## Calculated effective hole mass, density and refractive index of crystals that contain aluminium

The following table gives calculated values of effective hole mass, density and refractive index for 14 crystals that contain aluminium. All values were obtained with PBEsol in VASP. These calculations leave open whether each crystal can be prepared. Some of the structures considered are known only on paper.

| crystal | structure | hole mass (mₑ) | density (g/cm³) | long-wavelength refractive index |
|---|---|---|---|---|
| Sr2AlSbO6 | Fm-3m | 0.909 | 5.94 | 2.0 |
| ScAl2InSe6 | R3 | 0.782 | 5.10 | 3.3 |
| AlGaInN3 | Cc | 0.456 | 5.72 | 2.5 |
| Mg2AlCuTe4 | I-42m | 0.434 | 4.49 | 2.7 |
| AlGaAsP | Pmm2 | 0.210 | 3.91 | 3.2 |
| Mg3Al2N4 | C2/c | 0.742 | 3.12 | 2.2 |
| Al5Sb4As | I-4 | 0.186 | 4.14 | 3.4 |
| YAlGaInN4 | Cm | 1.721 | 5.40 | 2.6 |
| Al2GaAs3 | Imm2 | 0.183 | 4.22 | 3.3 |
| ScAl2GaN4 | Pm | 3.058 | 4.02 | 2.4 |
| K2Al2Sb2O7 | P-3m1 | 2.949 | 3.62 | 1.8 |
| Al2GaInN4 | Cm | 0.563 | 5.14 | 2.4 |
| YScAlInN4 | Pmm2 | 0.590 | 5.91 | 2.9 |
| LuTa2AlO8 | Immm | 0.909 | 8.30 | 2.2 |

The table shows a broad inverse tendency: where the refractive index is higher, the effective hole mass is usually smaller. ScAl2InSe6 departs from this tendency. Its refractive index is higher than that of AlGaInN3 (3.3 against 2.5), yet its effective hole mass is larger (0.782 mₑ against 0.456 mₑ). The refractive index ranges from 1.8 for K2Al2Sb2O7 to 3.4 for Al5Sb4As.